The defect formation energy and maximum shift of a host atom of antimony interstitials in crystals that contain antimony, calculated

Listed below are 11 antimony interstitials in crystals that contain antimony with their defect formation energy and maximum shift of a host atom. All values were calculated with PET-OMat-S, using UPET.

```json
[
  {"crystal": "SrZrPd2Sb2", "crystal structure": "R3m", "defect": "Sb interstitial, cell of 25 atoms", "defect formation energy (eV)": 2.12, "max. shift of a host atom (Å)": 0.601},
  {"crystal": "Al4Sb3P", "crystal structure": "P-43m", "defect": "Sb interstitial, cell of 33 atoms", "defect formation energy (eV)": 2.81, "max. shift of a host atom (Å)": 1.262},
  {"crystal": "Al3In2Sb5", "crystal structure": "R3m", "defect": "Sb interstitial, cell of 31 atoms", "defect formation energy (eV)": 2.44, "max. shift of a host atom (Å)": 1.374},
  {"crystal": "NaSbSeS", "crystal structure": "R3m", "defect": "Sb interstitial, cell of 29 atoms", "defect formation energy (eV)": 2.43, "max. shift of a host atom (Å)": 1.473},
  {"crystal": "GaIn2Sb3", "crystal structure": "Imm2", "defect": "Sb interstitial, cell of 31 atoms", "defect formation energy (eV)": 2.05, "max. shift of a host atom (Å)": 1.527},
  {"crystal": "AlSb", "crystal structure": "Cmc2_1", "defect": "Sb interstitial, +1.2% biaxial strain in the (11-20) plane, cell of 33 atoms", "defect formation energy (eV)": 2.62, "max. shift of a host atom (Å)": 1.611},
  {"crystal": "CaHfAg2Sb4", "crystal structure": "P4mm", "defect": "Sb interstitial, cell of 33 atoms", "defect formation energy (eV)": 2.60, "max. shift of a host atom (Å)": 1.653},
  {"crystal": "Al3GaSb2As2", "crystal structure": "Amm2", "defect": "Sb interstitial, cell of 33 atoms", "defect formation energy (eV)": 3.04, "max. shift of a host atom (Å)": 2.005},
  {"crystal": "NiSb2", "crystal structure": "Pnnm", "defect": "Sb interstitial, cell of 25 atoms", "defect formation energy (eV)": 2.56, "max. shift of a host atom (Å)": 2.350},
  {"crystal": "MnPtSb", "crystal structure": "half-Heusler", "defect": "Sb interstitial, cell of 25 atoms", "defect formation energy (eV)": 2.01, "max. shift of a host atom (Å)": 2.575},
  {"crystal": "BaPtSb", "crystal structure": "P-6m2", "defect": "Sb interstitial, cell of 25 atoms", "defect formation energy (eV)": 1.38, "max. shift of a host atom (Å)": 2.690}
]
```

The defect formation energy and the maximum shift of a host atom show no obvious connection here. The maximum shift of a host atom ranges from 0.601 Å for the Sb interstitial in SrZrPd2Sb2 to 2.690 Å for the Sb interstitial in BaPtSb. The energies refer to neutral defects and to exchange of atoms with the pure elements.